## Volume per atom and formation energy of crystals that contain silicon

The table lists volume per atom and formation energy for 11 crystals that contain silicon, calculated with r2SCAN in GPAW.

```
crystal,volume per atom (Å³),formation energy (eV/atom)
SiO2 (I4_1/amd),8.63,-2.73
V2Si3Ge (C2),13.11,-0.32
TiVMoSi6 (P2),13.33,-0.47
MnSi2 (fluorite),14.17,-0.02
ZrCoRuSi2 (I-4m2),14.51,-0.77
Ti6Nb2Si7Ge (Pmmm),15.02,-0.47
Ti3Si2 (P4/mbm),15.16,-0.80
Si3Ge3PbC (P3m1),20.67,0.31
GaSi (wurtzite),21.59,0.34
SiGe3 (P6_3mc),22.13,0.02
SiSn (P-6m2),27.09,0.13
```

Crystals with a higher formation energy tend to have a larger volume per atom as well, though not in every case. A departure from this pattern is seen for V2Si3Ge and Ti3Si2. Their formation energies are -0.32 eV/atom and -0.80 eV/atom, so V2Si3Ge has the higher formation energy, but the volumes per atom are 13.11 Å³ and 15.16 Å³, so the volume per atom of V2Si3Ge is smaller. Of all the entries, GaSi reaches the highest formation energy and SiO2 the lowest, with 0.34 eV/atom and -2.73 eV/atom respectively.